# Computed band gaps in crystals of space group Pm that contain phosphorus

For this exercise I calculated the band gaps of 7 crystals of space group Pm that contain phosphorus with PBE+SOC, running SIESTA 5.4.2, and collected the results in the table below. I took crystal structures that had already been relaxed with PBEsol. The mean atomic mass in the table is not a result of the calculations. It follows from the formula alone.

```
crystal	mean atomic mass (u)	band gap (eV)
Ga3InAs3P	72.5	0.3
Ga3SbAs3P	73.3	0.0
Ga5InSb2AsP3	72.9	0.3
Ga5InAs3P3	65.1	0.9
Ga5InSb3P3	76.8	0.2
Ga5InSbAs2P3	69.0	0.3
AlGa3As3P	61.5	1.0
```

No crystal in the table has a band gap above that of AlGa3As3P (1.0 eV) or below that of Ga3SbAs3P (0.0 eV). A higher mean atomic mass tends to come with a smaller band gap here, although the pattern is not strict. Compare Ga5InSb3P3 with Ga3SbAs3P: with mean atomic mass values of 76.8 u and 73.3 u, the mean atomic mass of Ga5InSb3P3 is higher. Its band gap, however, is larger, at 0.2 eV against 0.0 eV. I split the table into the 4 crystals that contain antimony and the remaining ones. Their mean band gaps are 0.2 eV and 0.7 eV.